### Calculated mean nearest-neighbour distance and density of states near the Fermi level for films that contain silicon

Using VASP with r2SCAN, we computed the mean nearest-neighbour distance and density of states near the Fermi level of 13 films that contain silicon. The table gives the values.

| crystal | crystal structure | film | mean nearest-neighbour distance (Å) | DOS within 0.2 eV of the Fermi level (states/eV per atom) |
|---|---|---|---|---|
| NaAlSi(100) | P4/nmm | 10.3 Å | 2.7053 | 0.13 |
| SrSi2(110) | I4_1/amd | 4.7 Å | 2.6093 | 0.36 |
| Hf3Si2(100) | P4/mbm | 7.0 Å | 2.5989 | 1.01 |
| ZrSi(001) | Pnma | 10.6 Å | 2.5744 | 0.64 |
| NbWSi2Ge2(100) | C2/m | 4.1 Å | 2.5274 | 0.72 |
| VWSi4(110) | C2/m | 11.7 Å | 2.5202 | 0.45 |
| TiTaSi4(110) | F222 | 8.3 Å | 2.5081 | 0.50 |
| TiPtSi2(100) | Pmn2_1 | 4.0 Å | 2.4481 | 0.51 |
| Pt2Si(10-10) | P-62m | 16.9 Å | 2.4107 | 0.22 |
| TiNiSi4(101) | P4/mmm | 9.5 Å | 2.3624 | 0.40 |
| CoPtSi2(010) | Pmc2_1 | 5.9 Å | 2.2621 | 0.45 |
| CoNiSi2(100) | P2_1 | 8.8 Å | 2.2499 | 0.63 |
| Si4C(11-20) | R3m | 7.0 Å | 2.0854 | 0.14 |

Across the table, the mean nearest-neighbour distance gave no clear indication of the density of states near the Fermi level. Although their mean nearest-neighbour distances were close, 2.5989 Å for Hf3Si2(100) and 2.5744 Å for ZrSi(001), the density of states near the Fermi level differed clearly: 1.01 states/eV per atom against 0.64 states/eV per atom.